Calculated effective electron mass, layer spacing and mean nearest-neighbour distance of sheets that contain bismuth

The effective electron mass, layer spacing and mean nearest-neighbour distance given here for 7 sheets that contain bismuth were calculated, with r2SCAN+D3(BJ) as the method and VASP 6.6.1 as the code.

```json
[
  {"crystal": "BiSbTe3", "form": "2 layers", "electron mass (mₑ)": 0.105, "layer spacing (Å)": 10.4603, "mean nearest-neighbour distance (Å)": 3.016},
  {"crystal": "Bi2Se3", "form": "2 layers", "electron mass (mₑ)": 0.120, "layer spacing (Å)": 9.8107, "mean nearest-neighbour distance (Å)": 2.895},
  {"crystal": "BiSbTeSe2", "form": "2 layers", "electron mass (mₑ)": 0.110, "layer spacing (Å)": 9.9188, "mean nearest-neighbour distance (Å)": 2.898},
  {"crystal": "Bi2Te2Se", "form": "3 layers", "electron mass (mₑ)": 0.095, "layer spacing (Å)": 10.2955, "mean nearest-neighbour distance (Å)": 3.051},
  {"crystal": "Bi2Sb2Te5S", "form": "2 layers", "electron mass (mₑ)": 0.114, "layer spacing (Å)": 10.3761, "mean nearest-neighbour distance (Å)": 2.943},
  {"crystal": "BiBr3", "form": "2 layers", "electron mass (mₑ)": 0.521, "layer spacing (Å)": 6.4647, "mean nearest-neighbour distance (Å)": 2.877},
  {"crystal": "BiTeI", "form": "2 layers", "electron mass (mₑ)": 0.297, "layer spacing (Å)": 7.0682, "mean nearest-neighbour distance (Å)": 3.117}
]
```

In most cases, the crystal with the larger effective electron mass has the smaller layer spacing. An example that does not fit is BiSbTe3, whose effective electron mass (0.105 mₑ) is larger than that of Bi2Te2Se (0.095 mₑ), although its layer spacing (10.4603 Å) is larger than that of Bi2Te2Se (10.2955 Å). Splitting the table helps here: 3 crystals contain selenium, with a mean effective electron mass of 0.108 mₑ, while the other crystals average 0.259 mₑ.